Table of formation energy and band gap for crystals that contain oxygen

Calculations with PBE in CP2K 2026.2 yield the formation energy and band gap of the 11 crystals that contain oxygen in the table. No calculation is needed for the mean atomic mass, which follows from the formula.

| crystal | structure | mean atomic mass (u) | formation energy (eV/atom) | band gap (eV) |
|---|---|---|---|---|
| MgZrAl2O6 | P4/mmm | 26.5 | -2.6694 | 1.97 |
| HfWO4 | P4/mmm | 71.1 | -2.4402 | 0.00 |
| Zr2HfO6 | C2 | 50.8 | -3.2334 | 4.60 |
| LiTa2AgO6 | Cmmm | 57.3 | -2.3834 | 1.79 |
| SrHfMoO6 | F-43m | 50.9 | -2.7182 | 1.26 |
| Li2Pd3SeO8 | R-3m | 38.6 | -0.7000 | 0.00 |
| Ba6Sr6Pb4S3O | Fmm2 | 114.5 | -1.1381 | 0.00 |
| LaGa2BiO6 | I-42m | 58.3 | -1.9371 | 2.28 |
| Lu3GaO6 | R3 | 69.1 | -3.0346 | 3.64 |
| LaTlO3 | cubic perovskite | 78.3 | -1.4225 | 0.00 |
| ZrHfS2O2 | Cmmm | 61.0 | -2.3928 | 0.00 |

At the extremes of formation energy stand Li2Pd3SeO8 with -0.7000 eV/atom and Zr2HfO6 with -3.2334 eV/atom. As a tendency, crystals whose formation energy is higher have a smaller band gap. An exception is LaGa2BiO6: its formation energy is higher than that of HfWO4 (-1.9371 eV/atom against -2.4402 eV/atom), yet its band gap is larger (2.28 eV against 0.00 eV). A mean formation energy of -2.6961 eV/atom holds for the 4 crystals that contain hafnium, and one of -1.8979 eV/atom for the others.